**Point defects in crystals that contain cobalt: substitution energy, distance to the site's neighbours and change in volume per atom**

Below are 14 point defects in crystals that contain cobalt. Their substitution energy, distance to the site's neighbours and change in volume per atom were calculated using PET-OMat-S as implemented in UPET 0.3.1.

| crystal | crystal structure | defect | substitution energy (eV) | mean distance to neighbours (Å) | change in volume (%) |
|---|---|---|---|---|---|
| Co2B | I4/mcm | Ni-doped, cell of 24 atoms | 0.073 | 2.4634 | 0.02 |
| CoSbS | P2_13 | N-doped, cell of 24 atoms | 2.744 | 2.2162 | −2.56 |
| MnFe6Co | P4/mmm | Pd-doped, cell of 32 atoms | 0.506 | 2.5389 | 1.37 |
| Al3CoNiPt | C2/m | Pd-doped, cell of 24 atoms | 0.251 | 2.7471 | −0.19 |
| AlCo | CsCl type | Ru-doped, cell of 32 atoms | 2.363 | 2.5076 | 1.00 |
| Co3W | P6_3/mmc | Pt-doped, cell of 24 atoms | −0.096 | 2.5973 | 2.22 |
| HfCoSi | half-Heusler | W-doped, cell of 24 atoms | −0.085 | 2.3888 | −1.94 |
| Al6CoAg3 | P3m1 | Cd-doped, cell of 30 atoms | 0.403 | 2.5855 | 1.26 |
| Co2NiS4 | spinel | Ga-doped, cell of 28 atoms | −0.142 | 2.3034 | 2.72 |
| Al5Co2 | P6_3/mmc | Pb-doped, cell of 28 atoms | 3.358 | 2.7376 | 4.08 |
| CoNi2RuSi8 | Cmmm | Cu-doped, cell of 24 atoms | 1.336 | 2.4140 | 0.90 |
| Al3CoNi2 | P-3m1 | Zn-doped, cell of 36 atoms | 0.812 | 2.5257 | 0.02 |
| Ti3CoCuRu | P4mm | V-doped, cell of 24 atoms | 0.850 | 2.7814 | −0.72 |
| FeCo | R-3m | Rh-doped, cell of 32 atoms | −0.111 | 2.5554 | 0.96 |

The substitution energy ranges from −0.142 eV for Ga-doped Co2NiS4 to 3.358 eV for Pb-doped Al5Co2. The change in volume per atom and the substitution energy do not appear to be related here in any clear way.

Defect energies refer to neutral defects, with atoms exchanged with the pure elements.